## Calculated volume per atom, band gap and maximum zone-centre phonon frequency without LO shift for crystals that contain sulfur

Each row is one of 7 crystals that contain sulfur, and the columns give the volume per atom, band gap and maximum zone-centre phonon frequency without LO shift. The numbers are calculated, using SCAN as implemented in VASP.

| crystal | volume per atom (Å³) | band gap (eV) | max. phonon at Γ, no LO shift (cm⁻¹) |
|---|---|---|---|
| Sn2TeS (P4/mmm) | 28.4 | 0.0 | 95.5 |
| Pb2TeS (P4/mmm) | 30.6 | 0.2 | 89.5 |
| Pb2SeS (P4/mmm) | 27.7 | 0.5 | 88.0 |
| HgS (zinc blende) | 25.7 | 0.0 | 145.4 |
| InS (rock salt) | 22.2 | 0.0 | 96.1 |
| Ba3SeS2 (P-6m2) | 34.1 | 2.5 | 234.3 |
| HgS (wurtzite) | 25.7 | 0.0 | 292.6 |

If you scan the volume per atom column, the top value belongs to Ba3SeS2 with 34.1 Å³ and the bottom value to InS with 22.2 Å³. If you sort by band gap, the volume per atom tends to climb along with it. It is a tendency, not a strict rule. Not every pair fits. For Pb2SeS the band gap is 0.5 eV and for Sn2TeS it is 0.0 eV, so Pb2SeS is ahead there. Its volume per atom, however, is smaller: 27.7 Å³ for Pb2SeS, 28.4 Å³ for Sn2TeS.